### Formation energy, volume per atom and maximum atomic spin moment across crystals of three elements

This table lists 9 crystals of three elements. For each one it gives the formation energy, volume per atom and maximum atomic spin moment. All values were calculated with PBE+U in VASP 6.6.1.

```
crystal               formation energy (eV/atom)  volume per atom (Å³)  max. spin moment of an atom (μB)
EuMnIn4 (Pmma)                            -0.138                 25.03                              6.77
Gd10CoSn3 (P6_3/mmc)                      -0.368                 29.55                              7.02
MnAg5O4 (Pmn2_1)                          -0.604                 15.38                              3.81
Ni4PbO8 (R-3m)                            -0.948                 12.95                              1.59
K2V5O10 (P1)                              -2.453                 14.79                              1.83
Gd3Tl10Fe (Pmmm)                           0.065                 27.85                              7.09
Na2V4O9 (C2/m)                            -2.400                 12.42                              1.09
Gd2Ir3Pb5 (Cmc2_1)                        -0.212                 23.73                              6.93
Eu3BiSb5 (P2_1/m)                         -0.682                 31.09                              6.73
```

- Which crystal has the largest volume per atom? That's Eu3BiSb5, at 31.09 Å³. The smallest belongs to Na2V4O9, at 12.42 Å³.
- Put the volume per atom next to the maximum atomic spin moment. Mostly, when one goes up, so does the other.
- But look at Eu3BiSb5 and Gd3Tl10Fe. Eu3BiSb5 has the larger volume per atom, 31.09 Å³ against 27.85 Å³. Yet its maximum atomic spin moment is smaller: 6.73 μB against 7.09 μB.
- There are 4 crystals here that contain oxygen. On average their volume per atom is 13.88 Å³, against 27.45 Å³ for the remaining ones.